**Calculated lattice parameter a and band gap for crystals of space group R3m that contain phosphorus**

For 7 crystals of space group R3m that contain phosphorus, the table gives the lattice parameter a and band gap. These values come from calculations with PBE+D3, carried out in VASP. The mean atomic mass in the table is taken from the formula rather than from the calculations.

```
crystal  a (Å)  mean atomic mass (u)  band gap (eV)
AlInP2    4.02                    51           1.38
Al2AsP    3.95                    40           1.32
Ga2AsP    3.95                    61           0.85
AlBPN     3.16                    21           0.78
AlInAsP   4.09                    62           0.71
B2SbP     3.46                    44           0.35
InBP2     3.66                    47           0.00
```

If we compare the lattice parameter a with the mean atomic mass, we find that the two rise together for the most part. The tendency does not always hold. For Al2AsP the lattice parameter a is 3.95 Å, for InBP2 it is 3.66 Å. The mean atomic mass of Al2AsP is 40 u, which is lower than the 47 u of InBP2. The largest lattice parameter a in the table belongs to AlInAsP, at 4.09 Å, and the smallest to AlBPN, at 3.16 Å. The 3 crystals that contain boron have a mean lattice parameter a of 3.43 Å, the others one of 4.00 Å. As a rule, band gaps from PBE+D3 fall below the measured ones.